# Fermi velocity, density of states near the Fermi level and mean nearest-neighbour distance of crystals that contain iridium, as calculated

For 8 crystals that contain iridium we calculated the Fermi velocity, density of states near the Fermi level and mean nearest-neighbour distance with PBE in Quantum ESPRESSO, and the table collects the results. We didn't compute the mean atomic mass. It is set by the formula of each crystal.

```json
[
  {"crystal": "FePt2Ir (Heusler)", "mean Fermi velocity (×10⁵ m/s)": 2.9, "DOS within 0.2 eV of the Fermi level (states/eV per atom)": 1.22, "mean nearest-neighbour distance (Å)": 2.685, "mean atomic mass (u)": 160},
  {"crystal": "AlCoIrW (P4mm)", "mean Fermi velocity (×10⁵ m/s)": 4.4, "DOS within 0.2 eV of the Fermi level (states/eV per atom)": 0.42, "mean nearest-neighbour distance (Å)": 2.546, "mean atomic mass (u)": 115},
  {"crystal": "TaCo2Ir (P4/mmm)", "mean Fermi velocity (×10⁵ m/s)": 3.1, "DOS within 0.2 eV of the Fermi level (states/eV per atom)": 0.79, "mean nearest-neighbour distance (Å)": 2.642, "mean atomic mass (u)": 123},
  {"crystal": "AgIrW2 (Pmm2)", "mean Fermi velocity (×10⁵ m/s)": 3.8, "DOS within 0.2 eV of the Fermi level (states/eV per atom)": 0.67, "mean nearest-neighbour distance (Å)": 2.780, "mean atomic mass (u)": 167},
  {"crystal": "Co2Ir (CdI2 type)", "mean Fermi velocity (×10⁵ m/s)": 3.1, "DOS within 0.2 eV of the Fermi level (states/eV per atom)": 1.26, "mean nearest-neighbour distance (Å)": 2.515, "mean atomic mass (u)": 103},
  {"crystal": "Al2CoIr (Heusler)", "mean Fermi velocity (×10⁵ m/s)": 3.5, "DOS within 0.2 eV of the Fermi level (states/eV per atom)": 0.40, "mean nearest-neighbour distance (Å)": 2.551, "mean atomic mass (u)": 76},
  {"crystal": "Pt2Ir (Immm)", "mean Fermi velocity (×10⁵ m/s)": 3.6, "DOS within 0.2 eV of the Fermi level (states/eV per atom)": 1.73, "mean nearest-neighbour distance (Å)": 2.755, "mean atomic mass (u)": 194},
  {"crystal": "IrSi (CsCl type)", "mean Fermi velocity (×10⁵ m/s)": 3.3, "DOS within 0.2 eV of the Fermi level (states/eV per atom)": 1.15, "mean nearest-neighbour distance (Å)": 2.601, "mean atomic mass (u)": 110}
]
```

- In general, a larger mean nearest-neighbour distance comes with a higher mean atomic mass in this table, with some exceptions.
- One pair that breaks the pattern is AgIrW2 and Pt2Ir. The mean nearest-neighbour distance of AgIrW2 is 2.780 Å and that of Pt2Ir is 2.755 Å, yet the mean atomic mass of AgIrW2, 167 u, is lower than the 194 u of Pt2Ir.
- Of all the crystals here, AgIrW2 has the largest mean nearest-neighbour distance, at 2.780 Å, and Co2Ir has the smallest, at 2.515 Å.